### Band gap and mean nearest-neighbour distance of sheets that contain tellurium

We calculated the band gap and mean nearest-neighbour distance of 8 sheets that contain tellurium with PBEsol, using ABINIT 10.8.3. The table collects the results.

```
crystal	band gap (eV)	mean nearest-neighbour distance (Å)
VTe2	0.00	2.675
TaWTe4	0.00	2.737
CrTe2	0.00	2.671
SiTe2	0.00	2.701
ZrTe2	0.29	2.901
PtTe2	0.72	2.685
MoTe2	1.17	2.714
GaTe	1.51	2.546
```

Sorting by band gap does not bring the mean nearest-neighbour distance into any clear order.